The lattice parameter a and density of crystals of space group I4/mcm that contain boron compared

Consider the 11 crystals of space group I4/mcm that contain boron in the table below, whose lattice parameter a and density have been obtained from SevenNet-l3i5 calculations run in SevenNet. The mean atomic mass in the table is not a result of the calculations but follows directly from the formula.

```
crystal  a (Å)  density (g/cm³)  mean atomic mass (u)
Re2B      5.47             18.3                127.74
W2B       5.59             16.8                126.16
Ta2B      5.81             15.0                124.24
Mo2B      5.56              9.1                 67.57
Mo5SiB2   6.04              8.6                 66.18
Nb5SiB2   6.28              7.4                 64.28
Co2B      4.96              8.2                 42.89
Fe5SiB2   5.51              7.0                 41.12
Fe2B      5.06              7.5                 40.83
Mn2B      5.07              7.6                 40.23
Cr2B      5.14              6.7                 38.27
```

The density is highest for Re2B, at 18.3 g/cm³, and lowest for Cr2B, at 6.7 g/cm³. As a rule, though not without exceptions, a higher mean atomic mass goes together with a higher density in this table.

A case that runs against it is Nb5SiB2, whose mean atomic mass of 64.28 u exceeds the 40.23 u of Mn2B, while its density of 7.4 g/cm³ is lower than the value for Mn2B, 7.6 g/cm³. Dividing the mean atomic mass, in u, by the volume per atom, in Å³, and multiplying by 1.6605 gives the density in g/cm³.